**Maximum atomic spin moment, density of states near the Fermi level and degree of spin polarisation near the Fermi level for crystals that contain manganese**

Here we collect 9 crystals that contain manganese. For each one the table gives the maximum atomic spin moment, density of states near the Fermi level and degree of spin polarisation near the Fermi level, calculated with LDA using CP2K. All structures used here were first relaxed with rev-vdW-DF2.

```
crystal             max. spin moment of an atom (μB)  DOS within 0.2 eV of the Fermi level (states/eV per atom)  degree of spin polarisation (%)
MnZnO2 (P4mm)                                   3.87                                                        0.2                             24.5
MnPSe3 (C2/m)                                   4.42                                                        0.4                             44.3
MnNiTe2 (R3m)                                   3.69                                                        0.5                             33.5
MnNiSe2 (R3m)                                   3.59                                                        0.5                             52.3
Mn2SbP2 (P6_3/mmc)                              2.45                                                        0.6                             29.4
TiMnS2Br2 (Pmm2)                                4.08                                                        0.6                              7.1
Mn2PbP2 (P6_3/mmc)                              2.69                                                        0.6                             35.9
MnInPCl (R3m)                                   3.23                                                        0.6                             16.8
TiMnSe3 (R3m)                                   4.25                                                        0.6                             48.1
```

Knowing the density of states near the Fermi level of one of these crystals tells you little about its degree of spin polarisation near the Fermi level. The 3 crystals that contain selenium have a mean degree of spin polarisation near the Fermi level of 48.2 %. For the others the mean is 24.5 %. MnNiSe2 comes out on top in degree of spin polarisation near the Fermi level, at 52.3 %, while TiMnS2Br2 sits at the bottom with 7.1 %.